**Values of minimum direct gap and lattice parameter a for crystals with the spinel structure**

Calculations with LDA in SIESTA yield the minimum direct gap and lattice parameter a of the 9 crystals with the spinel structure in the table.

| crystal | minimum direct gap (eV) | a (Å) |
|---|---|---|
| MgIn2Se4 | 0.8 | 11.255 |
| Al2CdSe4 | 1.6 | 10.771 |
| Al2HgS4 | 1.6 | 10.216 |
| Al2CdS4 | 2.5 | 10.199 |
| MgAl2S4 | 2.4 | 10.119 |
| ZnAl2S4 | 2.3 | 9.958 |
| ZnIn2O4 | 1.4 | 8.869 |
| Mg2GeO4 | 3.2 | 8.215 |
| Mg2SiO4 | 5.1 | 8.015 |

Where the minimum direct gap is larger, the lattice parameter a is mostly smaller. A counterexample is Al2CdS4, whose minimum direct gap of 2.5 eV is larger than the 1.4 eV of ZnIn2O4, while its lattice parameter a, 10.199 Å, is larger than the 8.869 Å found for ZnIn2O4. Averaged over the 3 crystals that contain oxygen, the lattice parameter a is 8.366 Å, against 10.420 Å for the rest. At the extremes of lattice parameter a stand MgIn2Se4 with 11.255 Å and Mg2SiO4 with 8.015 Å.